Calculations with LDA in Elk give the net spin moments per atom of 12 crystals that contain manganese, collected in the table below. The structures themselves come from an earlier relaxation with PBEsol. Unlike the other columns, the mean atomic mass needs no calculation, since the formula alone fixes it.

```
crystal                net moment per atom (μB)  mean atomic mass (u)
MnNiAuGe (F-43m)                           0.98                  95.8
MnTe (I-4m2)                               0.00                  91.3
MnSb (NiAs type)                           1.37                  88.3
BaMn2As2 (I4/mmm)                          0.00                  79.4
MnNiSb (half-Heusler)                      1.33                  78.5
Mn3Sn (P6_3/mmc)                           1.10                  70.9
MnZn3 (Cu3Au type)                         0.53                  62.8
MnCoNiGe (F-43m)                           1.09                  61.3
Mn3InC (Pm-3m)                             0.82                  58.3
MnNi (CsCl type)                           2.12                  56.8
MnS (rock salt)                            2.02                  43.5
TiMnO3 (R-3)                               0.00                  30.2
```

In this table, mean atomic mass and net spin moment per atom show no clear relation to each other. BaMn2As2 and MnNiSb have nearly the same mean atomic mass, 79.4 u and 78.5 u, but clearly different net spin moments per atom: 0.00 μB and 1.33 μB. Among the 4 crystals that contain nickel, the mean net spin moment per atom is 1.38 μB. For all the others it is 0.73 μB.